### Calculated volume per atom and density of crystals that contain cobalt

For this part of the work we calculated the volume per atom and density of 8 crystals that contain cobalt, using LDA as implemented in VASP, and the results are collected in the table below. We list the mean atomic mass only for reference, since it follows from the chemical formula and not from the calculations.

| crystal | structure | volume per atom (Å³) | density (g/cm³) | mean atomic mass (u) |
|---|---|---|---|---|
| CoNiW2 | Pmmm | 12.6 | 16.0 | 121.33 |
| CoTe | NiAs type | 16.4 | 9.5 | 93.27 |
| Co4Cu3Ag | P-6m2 | 11.2 | 9.9 | 66.78 |
| FeCoRhSi | F-43m | 11.4 | 8.9 | 61.44 |
| HfCo3Si4 | Pm | 12.0 | 8.1 | 58.45 |
| CoNi3Si8 | Pmmm | 12.6 | 5.0 | 38.31 |
| Al6CoCu | P-6m2 | 14.1 | 4.2 | 35.55 |
| Al3Co | P6_3/mmc | 13.4 | 4.3 | 34.97 |

The table suggests that a higher mean atomic mass goes, more often than not, with a higher density. Against this trend, CoTe combines a higher mean atomic mass than Co4Cu3Ag (93.27 u versus 66.78 u) with a density that is lower (9.5 g/cm³ versus 9.9 g/cm³). The comparison between CoTe and Co4Cu3Ag is decided by the space each atom occupies. The atoms of CoTe are heavier, but with a volume per atom of 16.4 Å³ against 11.2 Å³ they are spread out enough that CoTe ends up the less dense crystal, since density is the mean atomic mass divided by the volume per atom. The highest density in the table belongs to CoNiW2 (16.0 g/cm³), and the lowest to Al6CoCu (4.2 g/cm³).